# Computed values: mean nearest-neighbour distance, formation energy and net spin moment per atom of crystals of three elements

Below are 11 crystals of three elements. For each, the mean nearest-neighbour distance, formation energy and net spin moment per atom were calculated. The calculations used PBEsol in VASP 6.6.1.

| crystal | mean nearest-neighbour distance (Å) | formation energy (eV/atom) | net moment per atom (μB) |
|---|---|---|---|
| Co3Ni2Cu3 (Pmm2) | 2.45 | 0.107 | 0.706 |
| CoCu2Pt (R3m) | 2.53 | 0.040 | 0.457 |
| MnFeTe2 (P-3m1) | 2.62 | -0.037 | 1.193 |
| MgMnTe4 (P2_1/c) | 2.62 | -0.323 | 0.175 |
| Cr3Mo4N7 (C2/m) | 2.05 | -0.465 | 0.517 |
| DyIr3B2 (P6/mmm) | 2.35 | -0.682 | 0.803 |
| ZrCrN2 (P-3m1) | 2.14 | -0.993 | 0.571 |
| Mg2Cu3O5 (I-4m2) | 1.94 | -1.336 | 0.106 |
| Mn3PO7 (R3m) | 1.71 | -1.800 | 1.091 |
| SrRuO3 (P4/mbm) | 2.09 | -1.904 | 0.343 |
| Sr2RhO4 (I4/mmm) | 2.10 | -2.092 | 0.130 |

Where the formation energy is higher, the mean nearest-neighbour distance is mostly larger too. Mg2Cu3O5 is an exception. Its formation energy is higher than that of Sr2RhO4, -1.336 eV/atom against -2.092 eV/atom. Yet its mean nearest-neighbour distance is smaller, 1.94 Å against 2.10 Å.